**Lattice parameter a, maximum zone-centre phonon frequency without LO shift and band gap of crystals of space group P-4m2 that contain selenium**

Calculated values of lattice parameter a, maximum zone-centre phonon frequency without LO shift and band gap for 8 crystals of space group P-4m2 that contain selenium follow. All runs used PBEsol in GPAW 26.7.0.

| crystal | a (Å) | max. phonon at Γ, no LO shift (cm⁻¹) | band gap (eV) |
|---|---|---|---|
| InAuSe2 | 4.254 | 191 | 0.000 |
| ZnCdSe2 | 4.119 | 204 | 0.736 |
| KInSe2 | 4.188 | 218 | 0.784 |
| InCuSe2 | 4.101 | 208 | 0.000 |
| Zn2SeS | 3.884 | 287 | 1.570 |
| ZnSnSe2 | 4.156 | 183 | 0.000 |
| InAgSe2 | 4.207 | 203 | 0.000 |
| HgCdSe2 | 4.325 | 181 | 0.000 |

The maximum zone-centre phonon frequency without LO shift ranges from 181 cm⁻¹ for HgCdSe2 to 287 cm⁻¹ for Zn2SeS. The maximum zone-centre phonon frequency without LO shift tends to be higher where the band gap is larger. Compare ZnCdSe2 and InCuSe2: the band gap is 0.736 eV against 0.000 eV, the maximum zone-centre phonon frequency without LO shift 204 cm⁻¹ against 208 cm⁻¹, so ZnCdSe2 combines a larger band gap with a maximum zone-centre phonon frequency without LO shift that is lower. Moving one element down its group gives InCuSe2 208 cm⁻¹, InAgSe2 203 cm⁻¹, InAuSe2 191 cm⁻¹. The maximum zone-centre phonon frequency without LO shift falls throughout.